Using VASP 6.6.1 and LDA, I worked out the density, mean nearest-neighbour distance and formation energy of 7 crystals of space group P-4m2. The results are gathered in the table. The mean atomic mass in the table follows from the formula alone, not from any calculation.

| crystal | density (g/cm³) | mean nearest-neighbour distance (Å) | mean atomic mass (u) | formation energy (eV/atom) |
|---|---|---|---|---|
| AlBN2 | 3.5 | 1.68 | 16.45 | -1.3204 |
| MgZnO2 | 4.4 | 1.95 | 30.42 | -2.3415 |
| CdZnS2 | 4.7 | 2.36 | 60.48 | -0.7690 |
| Co3Ni3Pt2 | 13.6 | 2.52 | 92.88 | -0.0449 |
| RbGaCuP2 | 4.0 | 2.55 | 56.14 | -0.2053 |
| InCuTe2 | 6.2 | 2.60 | 108.39 | -0.2165 |
| Cd2TeSe | 5.9 | 2.67 | 107.85 | -0.4338 |

I see a general tendency for the mean atomic mass to be higher when the mean nearest-neighbour distance is larger. It is a tendency, not a law. The tendency does not hold for RbGaCuP2 compared with CdZnS2. Although the mean nearest-neighbour distance of RbGaCuP2 is larger (2.55 Å against 2.36 Å), its mean atomic mass, 56.14 u, is lower than the 60.48 u of CdZnS2. Of all the crystals in the table, Cd2TeSe has the largest mean nearest-neighbour distance, 2.67 Å. The smallest mean nearest-neighbour distance, 1.68 Å, belongs to AlBN2.